Computed minimum direct gaps of crystals of two elements

Using VASP at the rSCAN level, we obtain the minimum direct gaps of 9 crystals of two elements, listed in the table. A relaxation with LDA precedes these calculations and fixes the structures. The column for the mean atomic mass follows from each formula and needs no calculation.

```
crystal          minimum direct gap (eV)  mean atomic mass (u)
Si3N4 (P31c)                       5.421                 20.04
Si3N4 (P6_3/m)                     5.251                 20.04
Si3N4 (I-43d)                      4.963                 20.04
ZrO2 (I4_1/amd)                    4.746                 41.07
ZrO2 (fluorite)                    4.385                 41.07
Si3N4 (Fd-3m)                      4.107                 20.04
ScN (rock salt)                    1.175                 29.48
FeAs2 (Pnnm)                       0.703                 68.56
SiGe3 (P6_3mc)                     0.571                 61.49
```

The minimum direct gap spans from 0.571 eV for SiGe3 to 5.421 eV for Si3N4 (P31c). The table shows a tendency for the mean atomic mass to decrease as the minimum direct gap increases. ZrO2 (I4_1/amd) departs from this tendency. Its minimum direct gap is larger than that of Si3N4 (Fd-3m) (4.746 eV against 4.107 eV), but its mean atomic mass is higher (41.07 u against 20.04 u).